## Results for films with (100) faces: density of states near the Fermi level and work function

The following table gives the density of states near the Fermi level and work function of 11 films with (100) faces. Every value in it was calculated with LDA in VASP. These values rest on structures that had already been relaxed, using PBEsol rather than the present method.

<table>
<tr><th>crystal</th><th>crystal structure</th><th>film</th><th>DOS within 0.2 eV of the Fermi level (states/eV per atom)</th><th>work function (eV)</th></tr>
<tr><td>ThNi(100)</td><td>–</td><td>14 Å, Th at the surface</td><td>0.96</td><td>3.005</td></tr>
<tr><td>CaMnSi(100)</td><td>P4/nmm</td><td>5.8 Å</td><td>0.90</td><td>3.322</td></tr>
<tr><td>TaNbN(100)</td><td>P4/nmm</td><td>6.2 Å</td><td>0.81</td><td>3.918</td></tr>
<tr><td>SrNiCuAs2(100)</td><td>I-4m2</td><td>6.2 Å</td><td>0.56</td><td>3.968</td></tr>
<tr><td>TiGe2(100)</td><td>Fddd</td><td>6.3 Å</td><td>0.89</td><td>4.276</td></tr>
<tr><td>SrAg2As2(100)</td><td>P4/nmm</td><td>11.0 Å</td><td>0.26</td><td>4.348</td></tr>
<tr><td>NbWSi4(100)</td><td>C2/m</td><td>12.0 Å</td><td>0.54</td><td>4.432</td></tr>
<tr><td>ReMo2(100)</td><td>Fmmm</td><td>4.7 Å</td><td>1.38</td><td>4.439</td></tr>
<tr><td>Cu3Sn(100)</td><td>Pmmn</td><td>4.3 Å</td><td>0.49</td><td>4.882</td></tr>
<tr><td>NiGe(100)</td><td>–</td><td>8 Å, Ge at the surface</td><td>0.56</td><td>4.893</td></tr>
<tr><td>IrRu(100)</td><td>C2/m</td><td>17.5 Å</td><td>1.06</td><td>5.602</td></tr>
</table>

If there is a connection between density of states near the Fermi level and work function in these crystals, the table does not show it clearly. I find the highest density of states near the Fermi level for ReMo2(100), at 1.38 states/eV per atom, and the lowest for SrAg2As2(100), at 0.26 states/eV per atom.